**Net spin moment per atom and work function of films that contain nickel: Calculated Values**

This table covers 9 films that contain nickel. Their net spin moment per atom and work function come from r2SCAN+rVV10 calculations run in the unnamed plane-wave code. Before these calculations, all structures had been relaxed with PBE.

```
crystal	crystal structure	film	net moment per atom (μB)	work function (eV)
Fe2CoNi(010)	Cm	5.0 Å	2.177	4.34
Fe3CoNiPd(010)	Amm2	7.4 Å	2.007	4.61
Fe3Co2Ni(11-20)	P-3m1	4.0 Å	2.248	4.81
FeCoNi(11-20)	P3m1	6.3 Å	1.873	4.26
Ga2Fe3Ni3(111)	–	8 Å, Ni at the surface	1.198	4.81
FeNi(101)	P4/mmm	8.2 Å	1.816	4.98
HfFe2Ni2As2(001)	–	8 Å, Fe at the surface	0.896	4.25
Fe4Ni(110)	I4/m	13.5 Å	2.481	3.97
MnCo2Ni(110)	Pmm2	6.1 Å	2.043	4.82
```

Of all entries, FeNi(101) reaches the largest work function (4.98 eV) and Fe4Ni(110) the smallest (3.97 eV). Across the table, the work function says little about the net spin moment per atom. FeCoNi(11-20) and HfFe2Ni2As2(001) have nearly the same work function, 4.26 eV and 4.25 eV, but clearly different net spin moments per atom: 1.873 μB and 0.896 μB.